Consider the following 12 films with (100) faces. Their mean nearest-neighbour distance, minimum direct gap and electron affinity were calculated using VASP at the LDA level, and the results are given in the table.

| crystal | crystal structure | film | mean nearest-neighbour distance (Å) | minimum direct gap (eV) | electron affinity (eV) |
|---|---|---|---|---|---|
| SnSiO4(100) | P-42_1m | 6.7 Å | 1.78 | 1.96 | 6.03 |
| Sr2TiSnO6(100) | I4/m | 8.3 Å | 2.02 | 2.45 | 4.10 |
| Zr2Hf3O10(100) | – | 9 Å, Zr at the surface | 2.04 | 2.99 | 2.31 |
| B3SbAs2(100) | Imm2 | 6.9 Å | 2.05 | 0.53 | 5.01 |
| ZrHfO4(100) | Pmmn | 5.3 Å | 2.07 | 2.45 | 2.42 |
| HfO2(100) | P4_2/nmc | 5.3 Å | 2.07 | 2.45 | 2.37 |
| Au4S3O3(100) | C2 | 17.1 Å | 2.09 | 0.28 | 5.82 |
| Zr2TeSO2(100) | P2_1 | 11.6 Å | 2.24 | 1.19 | 4.56 |
| Al3AsP2(100) | Imm2 | 5.8 Å | 2.35 | 0.50 | 5.36 |
| Ga3SbAsP(100) | Imm2 | 4.0 Å | 2.36 | 0.82 | 4.06 |
| Li3ICl2(100) | I4/mmm | 7.8 Å | 2.45 | 3.11 | 2.15 |
| Al2InAs3(100) | I-4m2 | 6.1 Å | 2.48 | 0.65 | 5.14 |

The electron affinity is largest for SnSiO4(100) (6.03 eV) and smallest for Li3ICl2(100) (2.15 eV). Crystals with a larger minimum direct gap tend, on the whole, to have a smaller electron affinity.

Compare SnSiO4(100) with B3SbAs2(100): SnSiO4(100) has the larger minimum direct gap, 1.96 eV as against 0.53 eV, and yet its electron affinity (6.03 eV) is larger than that of B3SbAs2(100) (5.01 eV). Splitting the table, the mean electron affinity is 2.37 eV for the 3 crystals that contain hafnium and 4.69 eV for the remaining ones.